Results for films with (110) faces: ionisation energy and band gap

This entry gives the calculated ionisation energy and band gap for 10 films with (110) faces, obtained with PBE+D3(BJ) in CP2K 2026.2. The crystal structures come from an earlier relaxation with a different method, PBEsol.

| crystal | crystal structure | film | ionisation energy (eV) | band gap (eV) |
|---|---|---|---|---|
| Mg2As2O7(110) | C2/m | 10.2 Å | 7.663 | 3.197 |
| In2Si2O7(110) | C2/m | 15.6 Å | 7.386 | 2.288 |
| NaF(110) | rock salt | 16.4 Å | 6.211 | 4.966 |
| AgGaS2(110) | I-42d | 10.0 Å | 5.973 | 1.743 |
| AlCuSe2(110) | I-42d | 3.9 Å | 5.858 | 2.472 |
| BP(110) | zinc blende | 6.4 Å | 5.823 | 0.670 |
| InN(110) | zinc blende | 8.8 Å | 5.190 | 0.482 |
| ZnSe2(110) | Pa-3 | 6.6 Å | 5.032 | 0.759 |
| MgO(110) | rock salt | 16.4 Å | 4.765 | 2.121 |
| LiZnN(110) | half-Heusler | 5.2 Å | 4.044 | 0.739 |

A higher ionisation energy generally goes along with a larger band gap in this table, although the trend is not strict. One exception involves BP(110) and MgO(110). The ionisation energy of BP(110) (5.823 eV) exceeds that of MgO(110) (4.765 eV), while its band gap (0.670 eV) is smaller than that of MgO(110) (2.121 eV).

The table places Mg2As2O7(110) at the top in ionisation energy with 7.663 eV and LiZnN(110) at the bottom with 4.044 eV. Averaged over the 3 crystals that contain oxygen, the ionisation energy is 6.605 eV. The remaining crystals average 5.447 eV. Compare AlCuSe2(110) and BP(110). Their ionisation energies almost agree, 5.858 eV against 5.823 eV, but their band gaps differ clearly, 2.472 eV against 0.670 eV.